## Calculated band gap, density, mean nearest-neighbour distance and formation energy of crystals that contain lead

Calculations with PBEsol, carried out in VASP, provide the band gap, density, mean nearest-neighbour distance and formation energy of the 11 crystals that contain lead listed in the table below.

```
crystal       structure  band gap (eV)  density (g/cm³)  mean nearest-neighbour distance (Å)  formation energy (eV/atom)
Si8GeSnPb2           Cm           0.00            4.781                               2.4272                       0.247
Ru4Ge3Pb             R3           0.00           11.282                               2.5003                      -0.031
Mg2PtPb        P6_3/mmc           0.00            9.185                               2.7269                      -0.386
MgPb               C2/m           0.00            7.564                               3.1207                      -0.077
Ru2Pb3            P-4c2           0.18           13.243                               2.6644                       0.293
Mg2Pb4TeSe4S       Amm2           0.53            7.012                               2.7701                      -0.663
Ti2SnPbO6         Fm-3m           1.20            7.181                               2.1178                      -2.359
TiPb2O6            C222           1.42            4.349                               1.9108                      -1.335
CsPbBr3          I4/mcm           1.64            4.910                               3.1057                      -1.421
HfTi2Pb3O9         Cmmm           2.04            9.063                               2.0908                      -2.474
ZrHfPb2O6        P4/mmm           2.36            9.227                               2.2275                      -2.576
```

The formation energy and the band gap tend to move in opposite directions: crystals with a higher formation energy mostly show a smaller band gap. Compared with Mg2PtPb, Ru2Pb3 has the higher formation energy (0.293 eV/atom against -0.386 eV/atom) and nevertheless the larger band gap (0.18 eV against 0.00 eV), contrary to the tendency.

It should be borne in mind that these calculations cannot show whether every crystal considered here can be made. Some are known only as hypothetical structures.